Listed below are 10 films that contain lead together with their minimum direct gap, electron affinity and ionisation energy. These quantities were computed with SCAN, and the calculations were run in VASP 6.6.1. The crystal structures used in these calculations had previously been relaxed with PBEsol.

| crystal | crystal structure | film | minimum direct gap (eV) | electron affinity (eV) | ionisation energy (eV) |
|---|---|---|---|---|---|
| MgPbO3(11-20) | R3c | 10.8 Å | 1.12 | 6.18 | 7.275 |
| SnPbTeSe(11-20) | R3m | 6.6 Å | 0.63 | 4.10 | 4.537 |
| CdPbS2(10-10) | R-3m | 5.8 Å | 1.46 | 3.85 | 5.242 |
| SnPbTeS(11-20) | R3m | 8.6 Å | 1.10 | 3.65 | 4.648 |
| PbTe(001) | rock salt | 19.3 Å | 1.07 | 3.61 | 4.679 |
| Sn2Pb3Te3Se2(010) | Imm2 | 12.5 Å | 0.65 | 3.53 | 4.170 |
| PbSe(001) | rock salt | 12.2 Å | 1.12 | 3.43 | 4.548 |
| Pb2SeS(11-20) | P3m1 | 7.6 Å | 1.91 | 3.07 | 4.763 |
| PbSO3(010) | P2_1/m | 10.6 Å | 3.40 | 3.06 | 6.462 |
| CdPbO2(010) | P2_1/m | 8.0 Å | 2.43 | 2.99 | 5.347 |

The minimum direct gap ranges from 0.63 eV for SnPbTeSe(11-20) to 3.40 eV for PbSO3(010). The table shows a tendency for the minimum direct gap to increase along with the ionisation energy, such that crystals with a higher ionisation energy mostly have a larger minimum direct gap.

A counterexample is provided by MgPbO3(11-20) and Pb2SeS(11-20). With an ionisation energy of 7.275 eV, MgPbO3(11-20) exceeds the 4.763 eV of Pb2SeS(11-20) in this respect, yet its minimum direct gap is smaller: 1.12 eV, as opposed to 1.91 eV for Pb2SeS(11-20). The 3 crystals that contain oxygen have a mean minimum direct gap of 2.32 eV, while the remaining crystals have a mean of 1.13 eV.